Net spin moments per atom of crystals of space group P-4m2, calculated values

Using Quantum ESPRESSO at the WC level, I obtained the net spin moments per atom of 7 crystals of space group P-4m2, as listed below. The structures used here had already been relaxed with PBEsol. Unlike the other columns, the mean atomic mass comes from the formula and not from any calculation.

```
crystal   mean atomic mass (u)  net moment per atom (μB)
KVCuN2                      36                      0.17
Li2CoSe2                    46                      0.53
TiNbO4                      34                      0.15
Ti3NbO8                     30                      0.07
Li2VSe2                     45                      0.60
Li2CrSe2                    45                      0.80
Mn3Pt                       90                      0.00
```

Among these crystals, the net spin moment per atom of Li2CrSe2 is largest, at 0.80 μB, while that of Mn3Pt is smallest, at 0.00 μB. No clear tendency links the mean atomic mass to the net spin moment per atom among these crystals.